This table lists the formation energy and lattice parameter c of 8 crystals of space group P6_3/mmc that contain bromine, as calculated with PBEsol in GPAW.

```
crystal  formation energy (eV/atom)   c (Å)
CsScBr3                     -1.8688  6.1309
CsBr                        -1.8682  7.1464
CsHfBr3                     -1.4531  5.6556
CsCdBr3                     -1.4141  6.6969
CsZnBr3                     -1.3970  6.3319
CsVBr3                      -1.3836  6.3960
RbZnBr3                     -1.3485  6.3066
CsHgBr3                     -1.1749  6.8438
```

Of all entries, CsHgBr3 has the highest formation energy, at -1.1749 eV/atom, and CsScBr3 the lowest, at -1.8688 eV/atom. In these data, lattice parameter c and formation energy do not appear to be related in any clear way. Down the group, with all else equal, the formation energy shows no steady trend: CsZnBr3 -1.3970 eV/atom, CsCdBr3 -1.4141 eV/atom, CsHgBr3 -1.1749 eV/atom.